Using UPET at the PET-OMat-S level, we calculated the shear modulus, maximum zone-centre phonon frequency without LO shift and transverse speed of sound of 13 crystals that contain niobium. The results are tabulated below.

\begin{tabular}{lrrr}
\hline
crystal & shear modulus (GPa) & max. phonon at Γ, no LO shift (cm⁻¹) & transverse speed of sound (km/s) \\
\hline
TiNbMo2 (Imm2) & 49.57 & 248 & 2.43 \\
Nb3AlAgMo3 (Pmm2) & 52.39 & 316 & 2.46 \\
ZrNbNi2Si4 (Pmmm) & 29.66 & 320 & 2.23 \\
NbAl10W (P312) & 90.96 & 372 & 4.37 \\
TaNbC2 (P4/mmm) & 167.25 & 573 & 3.91 \\
NbMo3N4 (P2/m) & 204.58 & 584 & 4.82 \\
ZrNb4N5 (C2/m) & 105.90 & 588 & 3.68 \\
HfTa2NbN4 (Pmm2) & 207.40 & 589 & 4.03 \\
NbAlC2 (P4/mmm) & 166.72 & 603 & 5.48 \\
HfNbAlC (P-3m1) & 100.76 & 617 & 3.51 \\
Ta3NbC4 (Cmmm) & 175.46 & 657 & 3.72 \\
NbVN2 (Imm2) & 218.89 & 658 & 5.52 \\
Ti3Ta2NbC6 (C2/m) & 179.14 & 698 & 4.56 \\
\hline
\end{tabular}

The highest shear modulus in the table belongs to NbVN2, at 218.89 GPa, and the lowest to ZrNbNi2Si4, at 29.66 GPa. Sorting the table by shear modulus shows the transverse speed of sound generally increasing as well, with some exceptions.

Compare HfTa2NbN4 with NbAlC2: the former has the higher shear modulus, at 207.40 GPa against 166.72 GPa, but its transverse speed of sound of 4.03 km/s is lower than the 5.48 km/s of NbAlC2. For TaNbC2, the shear modulus is 167.25 GPa and the transverse speed of sound 3.91 km/s. For NbAlC2, the figures are 166.72 GPa and 5.48 km/s, so a similar shear modulus comes with a clearly different transverse speed of sound. Averaged over the 4 crystals that contain nitrogen, the shear modulus is 184.19 GPa. The remaining crystals average 112.43 GPa.

It should be borne in mind that calculations of this kind leave open whether each crystal can be made, as some exist only on paper.